## Mean nearest-neighbour distance and elastic constant C44: results for crystals that contain nickel

Below are 8 crystals that contain nickel with their mean nearest-neighbour distance and elastic constant C44. We computed them with MACE-MPA-0, using MACE 0.3.16.

| crystal | structure | mean nearest-neighbour distance (Å) | C44 (GPa) |
|---|---|---|---|
| Ni8CN | P4/mmm | 2.00 | 62 |
| TiNiWMo | F-43m | 2.67 | 81 |
| ZrNiO3 | R-3 | 2.06 | 72 |
| Ni2CuAg | F-43m | 2.56 | 78 |
| Co4Ni3Mo | P-4m2 | 2.50 | 144 |
| Ca2Zn5Ni5 | P-3m1 | 2.56 | 44 |
| MnCoNi | P3m1 | 2.44 | 47 |
| TiNiSi | P-62m | 2.43 | 125 |

Of all crystals here, Co4Ni3Mo has the highest elastic constant C44 (144 GPa) and Ca2Zn5Ni5 the lowest elastic constant C44 (44 GPa). There is no clear trend between mean nearest-neighbour distance and elastic constant C44 among these crystals.